Calculated values of minimum optical phonon frequency and density are given below for 8 crystals that contain sulfur. All calculations used SevenNet-l3i5 and were run in SevenNet.

```
crystal            min. optical phonon at Γ (cm⁻¹)  density (g/cm³)
Y2Si2S7 (C2/m)                                -129             2.77
Sc2GaInS6 (Cm)                                  47             3.47
Y4S3O3 (P2/m)                                 -144             4.47
SrCdPb2S6 (I-42m)                             -149             4.78
HfSn3Se2S6 (C2)                                 46             4.88
ZrSeS (P2_13)                                 -117             4.95
LaVSO2 (P4/mmm)                               -163             5.64
TlBiS2 (R-3m)                                   38             7.12
```

The density ranges from 2.77 g/cm³ for Y2Si2S7 to 7.12 g/cm³ for TlBiS2. No clear trend links minimum optical phonon frequency with density across these crystals. A negative figure in the phonon frequency column marks an imaginary frequency. It follows that the structure is not stable in its present form.